# Mean nearest-neighbour distance and formation energy in crystals of three elements

Calculations with LDA, performed in GPAW 26.7.0, provide the mean nearest-neighbour distance and formation energy of 17 crystals of three elements, which are shown in the table. Unlike the other columns, the mean atomic mass is not calculated but is fixed by the chemical formula.

```
crystal                    mean atomic mass (u)  mean nearest-neighbour distance (Å)  formation energy (eV/atom)
Ti2GeO6 (C222)                            29.37                                 1.76                       -2.72
Ta2VN3 (P-6)                              75.81                                 2.03                       -1.46
TaClF3 (cubic perovskite)                 54.68                                 2.16                       -2.42
Co2NiSi2 (P3m1)                           46.55                                 2.25                       -0.49
Zn2CdS3 (Imm2)                            56.56                                 2.32                       -0.83
Al2SeS (P-3m1)                            41.25                                 2.37                       -0.81
Zn2Ga2S5 (P-3m1)                          47.83                                 2.41                       -0.66
GaInS3 (R3c)                              56.14                                 2.41                       -0.66
GaInSe2 (P-3m1)                           85.62                                 2.53                       -0.50
Mg4TeSe3 (P-43m)                          57.72                                 2.58                       -1.12
In3Sb2P (Imm2)                           103.16                                 2.61                       -0.12
NbAlRu2 (P4/mmm)                          80.51                                 2.62                       -0.56
ZnPtSn2 (P-3m1)                          124.47                                 2.63                       -0.35
FeOs2Sn (Heusler)                        138.75                                 2.65                        0.46
KSnP (P6_3mc)                             62.93                                 2.77                       -0.41
Li9BiSb2 (Immm)                           42.91                                 2.78                       -0.66
Cd2TeSe (R-3m)                           107.85                                 2.84                       -0.34
```

The highest formation energy in the table belongs to FeOs2Sn (0.46 eV/atom), while Ti2GeO6 has the lowest (-2.72 eV/atom). As a rule, though not without exceptions, the crystals whose formation energy is higher are also those whose mean nearest-neighbour distance is larger. The comparison of Co2NiSi2 with Mg4TeSe3 runs against this pattern. Although Co2NiSi2 has a higher formation energy (-0.49 eV/atom versus -1.12 eV/atom), its mean nearest-neighbour distance of 2.25 Å is smaller than that of Mg4TeSe3 (2.58 Å). The mean formation energy is -0.10 eV/atom among the 3 crystals that contain tin and -0.95 eV/atom among those that do not.